Crystals of space group P2/m and their calculated formation energy and mean nearest-neighbour distance

The table below lists the formation energy and mean nearest-neighbour distance of 14 crystals of space group P2/m, all of which were calculated with PET-OMat-S in UPET.

| crystal | formation energy (eV/atom) | mean nearest-neighbour distance (Å) |
|---|---|---|
| Zn2PbN2 | 0.4984 | 2.119 |
| Ni4Hg3Sn3 | -0.0038 | 2.644 |
| TaW7 | -0.0437 | 2.754 |
| TaMo7 | -0.0493 | 2.729 |
| Ag2Au2Pt | -0.0576 | 2.870 |
| MnWB8 | -0.1599 | 1.839 |
| Na4ScNbN4 | -0.5644 | 2.250 |
| Al2CoNi | -0.6190 | 2.475 |
| Ca3Mg3N4 | -0.7219 | 2.141 |
| ScGaSeS2 | -0.9465 | 2.484 |
| ZrHf2MoN4 | -1.4372 | 2.230 |
| Sc6AlInN8 | -1.5515 | 2.214 |
| HfTiN2 | -1.7840 | 2.169 |
| CaBrCl | -2.3847 | 2.815 |

Knowing the mean nearest-neighbour distance of a crystal in this table tells us little about its formation energy. Among these crystals, Zn2PbN2 has the highest formation energy, at 0.4984 eV/atom, while CaBrCl has the lowest, at -2.3847 eV/atom.